Point defects in crystals that contain vanadium and their change in volume per atom, density of states near the Fermi level and distance to the site's neighbours

We have now calculated the change in volume per atom, density of states near the Fermi level and distance to the site's neighbours for 14 point defects in crystals that contain vanadium, using PBEsol in the unnamed code, and the results are collected in the table.

| crystal | crystal structure | defect | change in volume (%) | DOS within 0.4 eV of the Fermi level (states/eV per atom) | mean distance to neighbours (Å) |
|---|---|---|---|---|---|
| V5Mo | P-3m1 | Hf-doped, cell of 36 atoms | 1.698 | 1.383 | 2.6992 |
| VRh | P4/mmm | Ni-doped, cell of 32 atoms | -0.769 | 1.062 | 2.6124 |
| VCo2Sn | Heusler | Sb-doped, cell of 32 atoms | 0.072 | 1.087 | 2.5473 |
| HfVMo2 | P2/m | 25% Ta | 1.755 | 1.004 | 2.9539 |
| ZrV2 | cubic Laves | 12.5% Hf | -0.177 | 1.704 | 3.0248 |
| Ti2Ta2VC5 | R-3m | 25% Pb | 5.227 | 0.311 | 2.6019 |
| V5S4 | I4/m | Ni-doped, cell of 27 atoms | 0.053 | 0.591 | 2.4483 |
| TiVRuC | P-3m1 | Cl-doped, cell of 32 atoms | 2.323 | 0.712 | 2.2380 |
| Mg2VO4 | spinel | 12.5% Cl | 8.562 | 0.367 | 2.2526 |
| VPt3 | I4/mmm | 16.7% Au | 1.793 | 0.852 | 2.7590 |
| V3Ir | Pm-3n | 12.5% Pt | 0.216 | 0.861 | 2.6632 |
| TiVSi4 | Amm2 | Mn-doped, cell of 36 atoms | -0.802 | 0.481 | 2.5601 |
| V | bcc | Bi-doped, cell of 32 atoms | 2.530 | 1.428 | 2.7332 |
| VCrAs2 | Pmc2_1 | 12.5% P | -1.538 | 0.794 | 2.5039 |

None of the other crystals reaches the change in volume per atom of Mg2VO4 with 12.5% Cl, which is 8.562 %, and none goes below that of VCrAs2 with 12.5% P, which is -1.538 %. We see no clear relation between the density of states near the Fermi level and the change in volume per atom in this table.